# Maximum zone-centre phonon frequency without LO shift, minimum optical phonon frequency and lattice parameter a in a set of crystals of the CdI2 type

Below are the maximum zone-centre phonon frequency without LO shift, minimum optical phonon frequency and lattice parameter a of 7 crystals of the CdI2 type. They were calculated with PBE. The program was Quantum ESPRESSO.

```json
[
  {"crystal": "SrGe2", "max. phonon at Γ, no LO shift (cm⁻¹)": 209.84, "min. optical phonon at Γ (cm⁻¹)": 111.0, "a (Å)": 4.168},
  {"crystal": "NaGe2", "max. phonon at Γ, no LO shift (cm⁻¹)": 241.44, "min. optical phonon at Γ (cm⁻¹)": 104.6, "a (Å)": 4.064},
  {"crystal": "CaGe2", "max. phonon at Γ, no LO shift (cm⁻¹)": 220.64, "min. optical phonon at Γ (cm⁻¹)": 142.9, "a (Å)": 4.056},
  {"crystal": "Li2F", "max. phonon at Γ, no LO shift (cm⁻¹)": 513.70, "min. optical phonon at Γ (cm⁻¹)": 190.5, "a (Å)": 2.893},
  {"crystal": "Co2Rh", "max. phonon at Γ, no LO shift (cm⁻¹)": 276.90, "min. optical phonon at Γ (cm⁻¹)": 105.8, "a (Å)": 2.610},
  {"crystal": "Ag2F", "max. phonon at Γ, no LO shift (cm⁻¹)": 234.34, "min. optical phonon at Γ (cm⁻¹)": 77.8, "a (Å)": 3.045},
  {"crystal": "SrSi2", "max. phonon at Γ, no LO shift (cm⁻¹)": 402.20, "min. optical phonon at Γ (cm⁻¹)": 146.6, "a (Å)": 3.984}
]
```

SrGe2 has the largest lattice parameter a in the table, at 4.168 Å. Co2Rh has the smallest, at 2.610 Å. Crystals with a higher maximum zone-centre phonon frequency without LO shift mostly have a smaller lattice parameter a.

NaGe2 and CaGe2 go against this tendency. The maximum zone-centre phonon frequency without LO shift of NaGe2 is higher, at 241.44 cm⁻¹ against 220.64 cm⁻¹. Yet its lattice parameter a is larger, at 4.064 Å against 4.056 Å. The 3 crystals that contain germanium have a mean lattice parameter a of 4.096 Å. The remaining crystals have a mean of 3.133 Å.